### The minimum direct gaps of crystals that contain magnesium

For 16 crystals that contain magnesium, the table shows the minimum direct gaps. These were obtained from PBE+D3 calculations in GPAW 26.7.0. These calculations start from structures relaxed with PBE. The mean atomic mass follows directly from the formula. No calculation is needed for it.

```
crystal	structure	minimum direct gap (eV)	mean atomic mass (u)
BaSrMg4Bi4	P-3m1	0.4	115.81
MgZnHgTe3	P3m1	0.4	112.18
Mg2AsI	R3m	0.6	62.61
MgZnSe2	P3m1	1.6	61.91
Mg4Te2SeS	Pm	1.6	57.93
Mg4TeSeS2	P3m1	1.4	45.99
MgZn3O4	Pm	1.3	35.56
MgZn3O4	Cm	1.3	35.56
MgSbF5	P2_1/c	4.2	34.44
MgSiP2	I-42d	1.4	28.58
Mg2ZnO3	Immm	3.3	27.00
Mg5ZnO6	P31m	3.0	23.57
MgZnAl4O8	F-43m	4.3	23.26
MgO	rock salt	4.5	20.15
MgSiN2	Pna2_1	4.4	20.10
MgSO4	Cmcm	5.6	20.06
```

The minimum direct gap averages 1.1 eV over the 3 crystals that contain tellurium. Over the rest it averages 2.8 eV. As a tendency, the minimum direct gap is smaller in crystals whose mean atomic mass is higher. This does not hold for every pair. MgZnSe2 and MgZn3O4 (Pm) go against this tendency. The mean atomic mass of MgZnSe2 is higher, 61.91 u against 35.56 u. Yet its minimum direct gap is larger, 1.6 eV against 1.3 eV.